# Calculated density and mean nearest-neighbour distance of crystals of space group Pmm2

The table lists the density and mean nearest-neighbour distance of 12 crystals of space group Pmm2, which I calculated with r2SCAN in VASP.

| crystal | density (g/cm³) | mean nearest-neighbour distance (Å) |
|---|---|---|
| Si2Ge3SnPbC | 5.674 | 2.238 |
| Ti2NbCo8Cu | 8.534 | 2.419 |
| InNi3Au3Sn | 12.115 | 2.537 |
| NbVNi6 | 8.963 | 2.459 |
| Zr2TiVSi4 | 5.027 | 2.569 |
| Zn2Cd2Te2SeS | 5.397 | 2.531 |
| RuPbBi2O6 | 8.311 | 2.070 |
| Mg2ScCuS4 | 2.706 | 2.381 |
| Ni4Si3Sn | 7.157 | 2.360 |
| K2NbSbO6 | 5.103 | 2.124 |
| ZrTi2MoSi4 | 5.200 | 2.560 |
| Zr3Ti5Si8 | 4.776 | 2.646 |

The density and the mean nearest-neighbour distance do not appear to be related in any clear way here. K2NbSbO6 and ZrTi2MoSi4 are almost equal in density, at 5.103 g/cm³ and 5.200 g/cm³. Their mean nearest-neighbour distances, 2.124 Å and 2.560 Å, are clearly apart. The mean density is 9.412 g/cm³ for the 3 crystals that contain nickel and 5.636 g/cm³ for the remaining ones. At the top of the range in density is InNi3Au3Sn with 12.115 g/cm³, at the bottom Mg2ScCuS4 with 2.706 g/cm³.